The table contains 13 germanium vacancies together with their maximum shift of a host atom, maximum gap near the Fermi level and outward shift of the neighbours, which were calculated with r2SCAN in the unnamed code.

| crystal | crystal structure | defect | max. shift of a host atom (Å) | max. gap near the Fermi level (eV) | mean outward shift of neighbours (Å) |
|---|---|---|---|---|---|
| ZnCu2GeS4 | I-42m | Ge vacancy, cell of 31 atoms | 0.17 | 0.720 | -0.083 |
| CaGe2O5 | P-1 | Ge vacancy (site 3 of 3), cell of 31 atoms | 0.54 | 2.208 | 0.172 |
| Ge | P6_3/mmc | Ge vacancy, cell of 47 atoms | 0.39 | 0.215 | -0.317 |
| Ge4Se7S | C2 | Ge vacancy (next to 4 Se), cell of 35 atoms | 1.01 | 1.771 | -0.607 |
| CsGeI3 | R3m | Ge vacancy, cell of 44 atoms | 0.44 | 1.810 | 0.224 |
| Ge2SiN4 | Pm | Ge vacancy (site 1 of 4), cell of 41 atoms | 0.28 | 2.125 | 0.020 |
| Ti3GeO8 | C2/m | Ge vacancy, cell of 47 atoms | 0.24 | 2.316 | 0.192 |
| Sr3GeO5 | P-43m | Ge vacancy, cell of 35 atoms | 0.34 | 1.333 | 0.342 |
| TlGeI3 | Cmcm | Ge vacancy, cell of 29 atoms | 0.94 | 1.101 | 0.144 |
| Hf3Ge3N8 | Imm2 | Ge vacancy (5-fold site), cell of 27 atoms | 0.74 | 1.584 | 0.559 |
| LiGe2N3 | Cmc2_1 | Ge vacancy, cell of 35 atoms | 0.22 | 1.889 | 0.133 |
| Ge3SnTe2Se2 | Pm | Ge vacancy (site 1 of 3), cell of 31 atoms | 0.24 | 0.521 | 0.188 |
| GeO2 | P4_2/mnm | Ge vacancy, cell of 47 atoms | 0.11 | 2.278 | 0.079 |

The Ge vacancy in Ti3GeO8 came out with the largest maximum gap near the Fermi level, 2.316 eV, and the Ge vacancy in Ge with the smallest maximum gap near the Fermi level, 0.215 eV. The maximum gap near the Fermi level and the maximum shift of a host atom did not appear to be related in any clear way. For the 4 crystals that contain oxygen, the mean maximum gap near the Fermi level came to 2.034 eV, compared with 1.304 eV for all the others.